Change in volume per atom and distance to the site's neighbours in point defects in crystals that contain silicon

The table lists change in volume per atom and distance to the site's neighbours for 17 point defects in crystals that contain silicon. All values were calculated with r2SCAN in the unnamed plane-wave code.

| crystal | crystal structure | defect | change in volume (%) | mean distance to neighbours (Å) |
|---|---|---|---|---|
| VSi2 | P6_422 | Bi-doped, cell of 27 atoms | 4.43 | 2.71 |
| Ta2W2Si7Ge | Cm | 14.3% As | 1.69 | 2.68 |
| WSiGe | I4mm | Ga-doped, cell of 27 atoms | 0.01 | 2.67 |
| Si5Ge3 | R3m | Bi-doped, cell of 32 atoms | 2.09 | 2.65 |
| Ti6SiGe2 | P-62m | As-doped, cell of 54 atoms | 0.08 | 2.59 |
| Ni3PtSi2Ge2 | Amm2 | 12.5% Sb | 2.02 | 2.52 |
| Co3Ni2Si10 | R-3m | 16.7% Au | 2.12 | 2.51 |
| HfSiO4 | I4_1/amd | Ba-doped, cell of 48 atoms | 4.32 | 2.48 |
| Sr3Si2Sb4 | C2/c | Se-doped, cell of 36 atoms | -1.37 | 2.41 |
| Si9Ge5 | R3m | P-doped, cell of 42 atoms | -0.54 | 2.39 |
| Si3Ge | P3m1 | P-doped, cell of 36 atoms | -0.48 | 2.38 |
| Co2NiSi6 | P-3m1 | 16.7% As | 4.35 | 2.37 |
| SiGe | zinc blende | Ni-doped, cell of 54 atoms | -0.46 | 2.31 |
| Y2Si2O7 | C2/m | 10% Sc | -1.37 | 2.14 |
| TiSiC2 | Cm | 20% Sb | 4.27 | 2.10 |
| SiC | R3m | 12.5% B | 2.64 | 2.01 |
| Si3N4 | P6_3/m | 8.33% Nb | 3.89 | 1.97 |

- Of all entries, Bi-doped VSi2 shows the largest distance to the site's neighbours (2.71 Å) and Si3N4 with 8.33% Nb the smallest (1.97 Å).
- In this table, distance to the site's neighbours and change in volume per atom show no clear relation.
- Averaged over the 8 crystals that contain germanium, the distance to the site's neighbours comes to 2.52 Å. Over the others it comes to 2.30 Å.
- Similar distance to the site's neighbours does not mean similar change in volume per atom. For P-doped Si9Ge5 and Co2NiSi6 with 16.7% As, the distance to the site's neighbours is 2.39 Å and 2.37 Å, the change in volume per atom -0.54 % and 4.35 %.